The table lists the density and volume per atom of 8 crystals that contain cobalt, as calculated with WC in SIESTA. The mean atomic mass is not a result of the calculations but follows directly from the formula.

| crystal | structure | density (g/cm³) | mean atomic mass (u) | volume per atom (Å³) |
|---|---|---|---|---|
| Co2SiGe | P2_1 | 7.951 | 54.6 | 11.4 |
| FeCoNiPt | Pmmm | 12.744 | 92.1 | 12.0 |
| FeCoNiPd | Pmmm | 9.805 | 70.0 | 11.9 |
| Al3CoRu2 | P-3m1 | 7.425 | 57.0 | 12.7 |
| LaCo3Si2 | P6/mmm | 7.307 | 62.0 | 14.1 |
| CoNiGe4 | R-3m | 7.489 | 68.0 | 15.1 |
| CoPt3B4 | Pm | 13.478 | 85.9 | 10.6 |
| TiAl4CoNi2 | Pm | 4.928 | 41.5 | 14.0 |

The largest volume per atom in the table is found for CoNiGe4 (15.1 Å³), the smallest for CoPt3B4 (10.6 Å³). Where the density is higher, the volume per atom is, as a rule, smaller. Against this trend, the volume per atom of FeCoNiPt (12.0 Å³) is larger than that of Co2SiGe (11.4 Å³), even though the density of FeCoNiPt (12.744 g/cm³) is higher than that of Co2SiGe (7.951 g/cm³). FeCoNiPt is the denser of the two, although its volume per atom is larger. This is explained by its heavier atoms: the mean atomic mass is 92.1 u for FeCoNiPt against 54.6 u for Co2SiGe. Since density is the mean atomic mass divided by the volume per atom, the heavier atoms outweigh the larger volume. CoNiGe4 and TiAl4CoNi2 also depart from the tendency. Although a higher density is found for CoNiGe4 (7.489 g/cm³ against 4.928 g/cm³), its volume per atom is larger, with 15.1 Å³ against 14.0 Å³ for TiAl4CoNi2. That CoNiGe4 is denser than TiAl4CoNi2 in spite of its larger volume per atom is due to the mass of its atoms. Their mean is 68.0 u, compared with 41.5 u for TiAl4CoNi2, and since density is the mean atomic mass divided by the volume per atom, this is sufficient to make CoNiGe4 the denser crystal.